**Point defects in crystals that contain phosphorus, calculated distance to the site's neighbours and change in volume per atom**

The table lists the distance to the site's neighbours and change in volume per atom of 10 point defects in crystals that contain phosphorus, calculated with GFN1-xTB in tblite 0.8.0.

| crystal | crystal structure | defect | mean distance to neighbours (Å) | change in volume (%) |
|---|---|---|---|---|
| B6PN5 | Cm | S-doped, cell of 36 atoms | 1.853 | 5.62 |
| BP | wurtzite | 2.78% Sn | 2.434 | 2.68 |
| Ga2InAsP2 | P3m1 | Se-doped, cell of 24 atoms | 2.606 | 2.65 |
| In4As3P | Pmm2 | 8.33% Te | 2.857 | 2.22 |
| B3P2N | Cmc2_1 | O-doped, cell of 48 atoms | 1.787 | 1.34 |
| AlGa3As3P | Amm2 | 8.33% Cd | 2.668 | 1.12 |
| B2PN | P3m1 | S-doped, cell of 48 atoms | 1.968 | 0.64 |
| Al2GaInAsP3 | Cm | Zn-doped, cell of 48 atoms | 2.511 | 0.59 |
| AlInP2 | P3m1 | Sn-doped, cell of 32 atoms | 2.602 | -0.11 |
| InP | zinc blende | Be-doped, cell of 32 atoms | 2.249 | -3.23 |

Sorting by the distance to the site's neighbours does not bring the change in volume per atom into any recognizable order. Of the crystals listed, S-doped B6PN5 has the largest change in volume per atom (5.62 %) and Be-doped InP the smallest change in volume per atom (-3.23 %).